Minimum direct gap and electron affinity of films that contain magnesium

Below are the minimum direct gap and electron affinity of 8 films that contain magnesium. All values come from LDA calculations run in VASP. All calculations use crystal structures relaxed previously with HSE06.

| crystal | crystal structure | film | minimum direct gap (eV) | electron affinity (eV) |
|---|---|---|---|---|
| MgF2(101) | rutile | 12.8 Å | 5.9 | 2.72 |
| Mg2CdSeS2(010) | Cmc2_1 | 3.6 Å | 2.8 | 3.54 |
| Mg2ZnSe2S(100) | Cmc2_1 | 18.5 Å | 2.3 | 3.83 |
| MgZnSe2(110) | I-42d | 8.2 Å | 2.2 | 4.00 |
| Mg2AlAgS4(100) | I-42m | 14.2 Å | 1.5 | 5.07 |
| SrMg2As2(11-20) | P-3m1 | 17.6 Å | 1.2 | 3.30 |
| Mg3BN3(110) | P4/mmm | 10.9 Å | 0.8 | 3.54 |
| Sr2MgSb2(110) | Cmc2_1 | 9.2 Å | 0.7 | 2.61 |

At 5.07 eV, the electron affinity of Mg2AlAgS4(100) is the largest in the table. The smallest is that of Sr2MgSb2(110), at 2.61 eV. Sorting the crystals by minimum direct gap reveals no clear pattern in the electron affinity. Splitting the table gives a mean electron affinity of 4.15 eV for the 3 crystals that contain sulfur and 3.23 eV for all others.